The band gaps of 10 crystals that contain indium are tabulated below. I obtained them from calculations with HSE06, carried out in the unnamed plane-wave code. Structural relaxation was done separately, with PBEsol, before the calculations reported here. I derived the mean atomic mass from each formula. It is not an output of the calculations.

| crystal | structure | mean atomic mass (u) | band gap (eV) |
|---|---|---|---|
| InAu3 | Pmmn | 176 | 0.00 |
| InSe | I4/mmm | 97 | 0.00 |
| Ga2In4Sb5P | P3m1 | 103 | 0.00 |
| AlInSbAs | P3m1 | 85 | 0.64 |
| In2AsP | R3m | 84 | 0.82 |
| InB2N3 | C2/m | 30 | 1.31 |
| Sc6InN7 | C2/m | 34 | 1.52 |
| AlGaIn2N4 | P2_1 | 48 | 1.91 |
| In2O3 | Pbcn | 56 | 2.48 |
| LaScIn2O6 | R32 | 51 | 4.30 |

Mean atomic mass and band gap broadly move in opposite directions. Most crystals with a higher mean atomic mass have a smaller band gap. I find that In2O3 and InB2N3 break the tendency. In2O3 has the higher mean atomic mass (56 u to 30 u), while its band gap, 2.48 eV, is larger than that of InB2N3, 1.31 eV.